Films with (0001) faces: electron affinity, ionisation energy and band gap

We ran HSE06 in VASP on 8 films with (0001) faces. What came out is the electron affinity, ionisation energy and band gap you see in the table. One thing to know: the crystal structures came from an earlier relaxation with PBEsol.

| crystal | crystal structure | film | electron affinity (eV) | ionisation energy (eV) | band gap (eV) |
|---|---|---|---|---|---|
| Na3Bi(0001) | P6_3/mmc | 9.6 Å | 2.5 | 3.07 | 0.53 |
| Ge4Br(0001) | – | 13 Å, H-capped, Br at the surface | 4.9 | 5.75 | 0.84 |
| Sn3N4(0001) | P6_3/m | 6.9 Å | 4.9 | 5.85 | 0.94 |
| Ge4H(0001) | – | 13 Å, H-capped, H at the surface | 3.7 | 4.65 | 0.94 |
| Ge(0001) | P6_3/mmc | 6.6 Å, H-capped | 3.5 | 4.99 | 1.46 |
| In2O3(0001) | R-3c | 9.7 Å | 4.7 | 7.54 | 2.87 |
| Al3GaO6(0001) | – | 9 Å, Ga at the surface | 1.9 | 7.54 | 5.60 |
| LaCl3(0001) | P6_3/m | 10.8 Å | 2.1 | 7.78 | 5.66 |

Which crystal has the largest band gap? That's LaCl3(0001), at 5.66 eV. The smallest belongs to Na3Bi(0001), at 0.53 eV. Now compare the band gap with the ionisation energy. A larger band gap mostly comes with a higher ionisation energy. The trend isn't perfect. Compare Ge4H(0001) with Ge4Br(0001). Band gap: 0.94 eV and 0.84 eV. Ionisation energy: 4.65 eV and 5.75 eV. So Ge4H(0001) has the larger band gap, but its ionisation energy is lower. There are 3 crystals here that contain germanium. On average their band gap is 1.08 eV, against 3.12 eV for the remaining ones.